The density and mean nearest-neighbour distance of crystals that contain tungsten

For 20 crystals that contain tungsten, the density and mean nearest-neighbour distance given below were calculated with PET-OMat-S+D3(BJ) using UPET 0.3.1.

```
crystal       structure  density (g/cm³)  mean nearest-neighbour distance (Å)
W2Mo2Se5S3         P3m1             7.68                                2.469
WMoSe2S2          P-6m2             7.45                                2.468
TiWO5              I4mm             4.15                                1.872
W2TeSe3          P2_1/m             9.51                                2.567
W4Se7S               Cm             9.28                                2.503
WMo2Te2Se2S2       P3m1             7.54                                2.553
WMo3Se2S6            Cm             6.30                                2.420
W4TeSe7              Pm             9.50                                2.551
Sr2CdWO6          Fm-3m             6.61                                2.161
ZnWO4              P2/c             7.65                                1.913
Sr2MgWO6          Fm-3m             6.30                                2.125
W4Se5S3              Cm             8.89                                2.458
GaCuW2O8             P2             7.89                                1.918
W3SeS5               Cm             8.08                                2.421
MgWO4              P2/c             6.72                                1.912
WMo3S8             Pmm2             5.75                                2.399
W2Se3S           Pmc2_1             9.08                                2.470
WMoSe4            P-3m1             8.29                                2.530
Al3Ga3WO12           R3             5.99                                1.905
W2SeS3             P3m1             8.26                                2.430
```

In most pairs of crystals, the one whose density is higher also has the larger mean nearest-neighbour distance. One departure from the trend concerns W4Se5S3 and WMo2Te2Se2S2. The density is 8.89 g/cm³ for W4Se5S3 and 7.54 g/cm³ for WMo2Te2Se2S2, while the mean nearest-neighbour distance is 2.458 Å and 2.553 Å respectively, so the mean nearest-neighbour distance of W4Se5S3 is smaller. WMo2Te2Se2S2 and ZnWO4 have nearly the same density (7.54 g/cm³ and 7.65 g/cm³) but clearly different values of the mean nearest-neighbour distance, at 2.553 Å and 1.913 Å. The results say nothing about whether all of these crystals can be produced, and some are purely hypothetical.